Results for films that contain chlorine: electron affinity and mean nearest-neighbour distance

For 10 films that contain chlorine, the electron affinity and mean nearest-neighbour distance were calculated with PBEsol, using GPAW 26.7.0, and the results are collected in the table.

| crystal | crystal structure | film | electron affinity (eV) | mean nearest-neighbour distance (Å) |
|---|---|---|---|---|
| Ba2ICl3(001) | – | 9 Å, I at the surface | 2.22 | 3.07 |
| RbGeCl3(100) | P2_1/m | 10.9 Å | 2.18 | 2.52 |
| CsAgCl2(001) | – | 14 Å, Ag at the surface | 4.90 | 2.78 |
| Si4Cl(0001) | – | 13 Å, H-capped, Cl at the surface | 4.95 | 2.24 |
| CsRbCl2(10-10) | P-3m1 | 4.0 Å | 1.47 | 3.15 |
| PbCl2(110) | fluorite | 7.3 Å | 3.44 | 2.91 |
| RbKCl2(11-20) | R-3m | 11.3 Å | 1.38 | 3.09 |
| CuAgCl2(001) | – | 11 Å, Cu at the surface | 4.82 | 2.45 |
| ZnCdNCl(11-20) | R3m | 5.2 Å | 4.06 | 2.06 |
| Cs2Ga2Br3Cl3(110) | Fmm2 | 15.0 Å | 4.55 | 2.70 |

In the mean nearest-neighbour distance column, the top value is found for CsRbCl2(10-10) and the bottom value for ZnCdNCl(11-20), 3.15 Å and 2.06 Å respectively. In most pairs of crystals, the one with the larger electron affinity has the smaller mean nearest-neighbour distance. Compare CsAgCl2(001) with ZnCdNCl(11-20): although CsAgCl2(001) has the larger electron affinity, 4.90 eV as opposed to 4.06 eV, its mean nearest-neighbour distance (2.78 Å) is larger than that of ZnCdNCl(11-20) (2.06 Å). Likewise, the electron affinity of PbCl2(110) is larger than that of RbGeCl3(100), with 3.44 eV against 2.18 eV, while the mean nearest-neighbour distance of PbCl2(110) is larger, at 2.91 Å against 2.52 Å.